We calculate the Young's modulus and elastic constant C44 of 14 crystals that contain beryllium with PET-OMat-S, using UPET, and collect the values in the table below. Unlike the other values, the mean atomic mass follows from the formula and requires no calculation.

```
crystal      structure  Young's modulus (GPa)  C44 (GPa)  mean atomic mass (u)
Be3Ni       Cu3Au type                    203      169.3                 21.43
BeCdSi2P4          I-4                    125       64.8                 37.69
ZrBe12          I4/mmm                    275      115.0                 15.34
Be2Cd3TeS4       I-4m2                     47       13.7                 61.11
Be4CdSe5         I-4m2                     97       44.7                 54.33
LiBeBi          P4/nmm                     41       13.6                 74.98
Be2GaCo4Ge        R-3m                    255       88.9                 49.51
CaBe2CS           P3m1                    167       61.2                 20.43
YTaBe2Si2        P-3m1                    264      117.8                 57.34
BeNi         CsCl type                    226      141.1                 33.85
BeCuS2           P-4m2                     81       39.4                 34.17
Be3HgTe2S2        P3m1                     78       27.6                 68.37
BeHg3O4          I-42m                     50       13.9                 84.35
Be3Cd3TeS5        P3m1                     49       14.7                 54.35
```

On the whole, the elastic constant C44 rises with the Young's modulus, with some exceptions. ZrBe12 and Be3Ni go against this tendency: ZrBe12 has the higher Young's modulus (275 GPa against 203 GPa), yet its elastic constant C44 is lower (115.0 GPa against 169.3 GPa). For the crystals that contain tellurium, 3 in number, the mean Young's modulus is 58 GPa, while the remaining crystals average 162 GPa.